**Table of net spin moments per atom for crystals that contain zinc**

This table gives net spin moments per atom for 10 crystals that contain zinc. Calculations done in FLEUR at the LDA (VWN) level. Before these runs, all structures were relaxed with PBE. The mean atomic mass column comes from the formula, not from the calculations.

| crystal | structure | mean atomic mass (u) | net moment per atom (μB) |
|---|---|---|---|
| Zn2GaCoN | P4/mmm | 54.68 | 0.052 |
| Mn2ZnCu | P4/mmm | 59.70 | 1.629 |
| MnZn | CsCl type | 60.16 | 0.000 |
| MnZn3 | Cu3Au type | 62.77 | 0.633 |
| Mn2ZnAg | P4/mmm | 70.78 | 1.724 |
| Mn2ZnCd | P4/mmm | 71.92 | 1.584 |
| GdZn3 | Pmmm | 88.35 | 1.926 |
| Mn2ZnAu | P4/mmm | 93.06 | 1.847 |
| EuZnSe2 | R-3m | 93.82 | 1.742 |
| EuZnTe2 | R-3m | 118.13 | 1.730 |

Crystals with a larger net spin moment per atom mostly have a higher mean atomic mass too. Not without exceptions. GdZn3 is an exception with respect to EuZnTe2. Its net spin moment per atom is larger (1.926 μB against 1.730 μB), but its mean atomic mass is lower (88.35 u against 118.13 u). One element changes down a group: Mn2ZnCu 1.629 μB, Mn2ZnAg 1.724 μB, Mn2ZnAu 1.847 μB. Net spin moment per atom rises at each step. Largest value of net spin moment per atom is for GdZn3 (1.926 μB). Smallest is for MnZn (0.000 μB).